Crystals of space group I4/mmm that contain platinum compared by density of states near the Fermi level, elastic constant C12 and Poisson's ratio

For 9 crystals of space group I4/mmm that contain platinum, the table gives density of states near the Fermi level, elastic constant C12 and Poisson's ratio. The values come from r2SCAN calculations that I run in the unnamed code.

```
crystal   DOS within 0.2 eV of the Fermi level (states/eV per atom)  C12 (GPa)  Poisson's ratio
NbAl5Pt2                                                      0.386       85.4            0.291
Al4Pt                                                         0.361      102.9            0.294
LiPt8                                                         0.895      150.3            0.329
ZrPt8                                                         0.885      168.2            0.349
Al2Pt                                                         0.223      173.6            0.374
Cu2PtRh                                                       1.439      181.0            0.377
CuPt8                                                         1.137      184.7            0.362
PtRhRu2                                                       1.182      209.6            0.252
PtRhIr2                                                       1.244      225.5            0.278
```

As a rule, though not a strict one, a crystal with a higher density of states near the Fermi level also has a higher elastic constant C12. Compare NbAl5Pt2 with Al2Pt. The density of states near the Fermi level is 0.386 states/eV per atom for NbAl5Pt2 and 0.223 states/eV per atom for Al2Pt. The elastic constant C12 is 85.4 GPa and 173.6 GPa. So NbAl5Pt2 has the higher density of states near the Fermi level and yet the lower elastic constant C12.

The mean elastic constant C12 is 120.6 GPa among the crystals that contain aluminium (there are 3) and 186.6 GPa among the others. NbAl5Pt2 has the lowest elastic constant C12, 85.4 GPa, and PtRhIr2 the highest, 225.5 GPa.